Band gaps for a set of crystals of space group P-3m1

This table holds calculated band gaps for 10 crystals of space group P-3m1. The method is mBJ, the program VASP 6.6.1. All structures had first been relaxed, using PBEsol. The formula alone fixes the mean atomic mass, so it is not a result of the calculations.

```
crystal,band gap (eV),mean atomic mass (u)
ScInCu2O4,1.0,43.9
ScGaCu2O4,1.4,38.2
Cs4PdPtC4,1.7,88.1
ScAlCu2O4,2.1,32.9
Lu2GaInO6,2.8,63.0
La2SO2,3.9,68.4
LaScO3,4.0,46.4
Ga2O3,4.5,37.5
Mg2ZnO3,5.0,27.0
LaLuO3,5.1,72.4
```

LaLuO3 has the largest band gap, 5.1 eV, and ScInCu2O4 the smallest, 1.0 eV. The band gap does not follow the mean atomic mass in any clear way here. Averaged over the 3 crystals that contain copper, the band gap is 1.5 eV, against 3.9 eV for the others.